Calculations with BLYP in Quantum ESPRESSO gave the band gaps shown here for 9 crystals that contain oxygen. The calculations used structures previously relaxed with PBE. Mean atomic mass: obtained from the formula, not computed.

| crystal | structure | mean atomic mass (u) | band gap (eV) |
|---|---|---|---|
| AlInO3 | cubic perovskite | 38 | 0.0 |
| TiFeO3 | R3c | 30 | 0.0 |
| SrNiSO | Pmmm | 49 | 0.0 |
| TiRuO3 | R3c | 39 | 0.4 |
| CaBi2O4 | R3m | 75 | 1.7 |
| CaBi2O4 | Imma | 75 | 1.8 |
| AlInO3 | R3c | 38 | 2.4 |
| BiVO4 | I4_1/amd | 54 | 2.7 |
| SiO2 | R32 | 20 | 5.6 |

In this set, the band gap shows no clear dependence on the mean atomic mass.